Volume per atom and density of crystals of four elements from calculation

Using UPET with PET-OMat-S, we calculated the volume per atom and density of 16 crystals of four elements, and the results are collected in the table. Only the formula is needed for the mean atomic mass, so it is not a result of the calculations.

```
crystal,structure,mean atomic mass (u),volume per atom (Å³),density (g/cm³)
Ti2TaVO8,Pmm2,38,18.07,3.489
La2TiFeO6,P4/mmm,48,12.21,6.493
GaIn7Sb7As,Cm,113,34.75,5.378
In6Bi2Sb3P,Cm,125,35.88,5.797
Ti2Fe8WMo,P3m1,69,12.30,9.251
Zn2SnAsP,P4mm,71,23.22,5.083
CoPd4PtGe3,Pm,100,14.93,11.090
SrPdPtAs2,P4/nmm,108,20.45,8.752
ZnCdTeSe,Pmm2,96,29.67,5.377
LiScMn2O4,Pmmm,28,11.11,4.219
HfAg2PbO4,P-6m2,83,17.12,8.066
Mn2PtRuP2,Pmn2_1,78,13.58,9.534
La2MgTiO6,P2_1/c,45,12.51,5.919
CsNaNbSe2,P3m1,81,29.55,4.571
Fe2CoPtB2,Pma2,65,9.87,10.866
Mn6GeSnC2,P4/mmm,54,11.43,7.915
```

- Among all entries, In6Bi2Sb3P shows the largest volume per atom (35.88 Å³) and Fe2CoPtB2 the smallest (9.87 Å³).
- Crystals with a higher mean atomic mass mostly have a larger volume per atom as well, though not without exceptions.
- For Ti2Fe8WMo (mean atomic mass 69 u, volume per atom 12.30 Å³) and Ti2TaVO8 (mean atomic mass 38 u, volume per atom 18.07 Å³), the tendency fails: the higher mean atomic mass belongs to Ti2Fe8WMo, yet its volume per atom is smaller.
- Crystals that contain iron, 3 in all, reach a mean volume per atom of 11.46 Å³. The remaining ones come to 20.94 Å³.